The table lists the volume per atom and density of 9 crystals of space group Pm, calculated with PBEsol in SIESTA. The mean atomic mass follows directly from the composition and is not a calculated quantity.

```
crystal      volume per atom (Å³)  density (g/cm³)  mean atomic mass (u)
AlGa2InAsP3                 22.52            4.139                    56
AlGaIn2Sb4                  32.04            5.269                   102
GeSnSeS                     23.19            5.412                    76
ZrTiNb2Si4                  15.58            5.827                    55
NiPd2RuSi4                  13.57            7.418                    61
HfNb3Si4                    15.60            7.578                    71
ZrTa2NiSi4                  15.30            8.469                    78
CoNiPt2Si4                  13.21            9.747                    78
Pt2Ru2Si3Ge                 14.42           10.784                    94
```

The volume per atom ranges from 13.21 Å³ for CoNiPt2Si4 to 32.04 Å³ for AlGaIn2Sb4. A higher density mostly goes with a smaller volume per atom. ZrTa2NiSi4 has a higher density than NiPd2RuSi4, 8.469 g/cm³ against 7.418 g/cm³, but a larger volume per atom, 15.30 Å³ against 13.57 Å³. This runs against the trend. Why is ZrTa2NiSi4 denser than NiPd2RuSi4 with more volume per atom? Its atoms are heavier on average, 78 u against 61 u. Averaged over the 6 crystals that contain silicon, the volume per atom is 14.61 Å³, against 25.92 Å³ for the rest.